Net spin moments per atom, calculated for crystals that contain cobalt

Calculated values of net spin moments per atom are given for 11 crystals that contain cobalt. The calculations used r2SCAN in VASP 6.6.1. The crystal structures had been relaxed beforehand with PBE+U. The mean atomic mass column follows directly from each formula and was not calculated.

| crystal | net moment per atom (μB) | mean atomic mass (u) |
|---|---|---|
| Na2VCoF7 (C2/m) | 0.273 | 26.3 |
| Mg3Cr8CoO16 (Cm) | 0.107 | 28.7 |
| Li2NbCo3O8 (P6_3mc) | 0.000 | 29.4 |
| VCrCo2O6 (C2) | 0.000 | 31.7 |
| Cr3Co9O16 (C222) | 0.536 | 33.7 |
| TiCo4GeO8 (Cm) | 0.857 | 34.6 |
| CrCoGeO4 (Pnma) | 0.000 | 35.4 |
| CsCoAs3O9 (P1) | 0.214 | 40.0 |
| Rb2CoAs2O7 (P-42_1m) | 0.000 | 41.0 |
| CsNb2CoO7 (Pmc2_1) | 0.000 | 44.5 |
| CoOsO4 (C2/m) | 0.345 | 52.2 |

In this table the mean atomic mass and the net spin moment per atom show no clear relation.